# Results for crystals of space group Pmm2 that contain tin, lattice parameter b and band gap

Below are the lattice parameter b and band gap for 6 crystals of space group Pmm2 that contain tin, calculated with PBEsol as implemented in the unnamed code.

| crystal | b (Å) | band gap (eV) |
|---|---|---|
| Cu3Ag3Sn2 | 5.80 | 0.000 |
| Zr4TiSn3O16 | 6.79 | 1.875 |
| Zr4Ti3SnO16 | 6.73 | 1.945 |
| ZrSnPb2O6 | 5.79 | 2.676 |
| Ca2ZrSnO6 | 5.68 | 3.224 |
| Sr2ZrSnO6 | 5.77 | 3.663 |

Looking at the lattice parameter b, the extremes are Zr4TiSn3O16 at 6.79 Å and Ca2ZrSnO6 at 5.68 Å. On the whole, a larger band gap goes along with a smaller lattice parameter b in this set. This does not hold for Zr4TiSn3O16 and Cu3Ag3Sn2: the band gap of Zr4TiSn3O16 is larger (1.875 eV compared with 0.000 eV), but its lattice parameter b is larger, 6.79 Å against 5.80 Å.